## Computed values of density, formation energy and mean nearest-neighbour distance for crystals that contain selenium

The following table gives 11 crystals that contain selenium together with their density, formation energy and mean nearest-neighbour distance, as obtained from PET-MAD-S 1.6 calculations run in UPET 0.3.1. The column with the mean atomic mass follows from the formula alone, not from the calculations.

```
crystal	density (g/cm³)	formation energy (eV/atom)	mean atomic mass (u)	mean nearest-neighbour distance (Å)
NaScSe2 (I4_1/amd)	4.178	-1.773	56.47	2.704
Zn6Te5Se (Cmmm)	6.719	-0.295	92.44	2.761
Cd3Pb3Te4Se2 (P3m1)	5.863	-0.469	135.60	2.850
TiMoSe4 (Imma)	6.008	-0.831	76.62	2.551
Hg2Sn2Te3Se (C2/m)	7.817	-0.208	137.55	2.995
In4Te2SeS (I-4m2)	6.327	-0.465	103.19	2.865
ZrHfSe4 (R-3m)	7.271	-1.219	97.60	2.692
CdHgTeSe (Pmm2)	6.683	-0.442	129.89	2.725
CdHgPb3Se5 (Imm2)	6.248	-0.439	132.95	2.796
Cd2Hg3Te4Se (Imm2)	6.879	-0.365	141.60	2.778
HgCdSe2 (Cm)	6.667	-0.509	117.74	2.658
```

The formation energy follows the mean nearest-neighbour distance fairly well here. In most pairs of crystals, the one with the larger mean nearest-neighbour distance also has the higher formation energy. In4Te2SeS and Zn6Te5Se are an example that does not fit. Although the mean nearest-neighbour distance of In4Te2SeS is larger (2.865 Å, versus 2.761 Å for Zn6Te5Se), its formation energy is lower (-0.465 eV/atom, versus -0.295 eV/atom). The mean nearest-neighbour distance ranges from 2.551 Å for TiMoSe4 up to 2.995 Å for Hg2Sn2Te3Se.